## Results for crystals of space group Amm2: formation energy, effective electron mass, mean nearest-neighbour distance and minimum direct gap

Calculated formation energy, effective electron mass, mean nearest-neighbour distance and minimum direct gap are given for 10 crystals of space group Amm2. The calculations used r2SCAN and were run in the unnamed plane-wave code.

```
crystal,formation energy (eV/atom),electron mass (mₑ),mean nearest-neighbour distance (Å),minimum direct gap (eV)
Al2In2BiP3,-0.3229,0.1,2.4819,0.439
Ga4SbAsP2,-0.3764,0.1,2.4205,0.455
Al2In2SbAs3,-0.4114,0.1,2.5492,0.317
MgZnCd2Se4,-0.9470,0.1,2.5352,1.568
Na5LiS6,-1.0110,0.4,2.4787,2.004
NbPb2BiO6,-1.7842,0.6,2.0644,2.210
In4SiSnO10,-1.9293,0.3,1.9664,2.166
ScPb2SbO6,-1.9906,0.5,2.0770,1.744
Ba2TiPbO6,-2.6474,0.5,2.1311,1.607
BaCaZr2O6,-3.5196,0.8,2.1571,4.271
```

Of the crystals listed, Al2In2SbAs3 has the largest mean nearest-neighbour distance, at 2.5492 Å, and In4SiSnO10 the smallest, at 1.9664 Å. Crystals with a larger minimum direct gap tend to have a smaller mean nearest-neighbour distance, though not in every case. Na5LiS6 and Ba2TiPbO6 do not follow this tendency. Na5LiS6 has the larger minimum direct gap (2.004 eV against 1.607 eV), but its mean nearest-neighbour distance (2.4787 Å) is larger than that of Ba2TiPbO6 (2.1311 Å). The same inconsistency appears for BaCaZr2O6 relative to In4SiSnO10. BaCaZr2O6 has the larger minimum direct gap (4.271 eV vs. 2.166 eV), whereas its mean nearest-neighbour distance is larger (2.1571 Å vs. 1.9664 Å).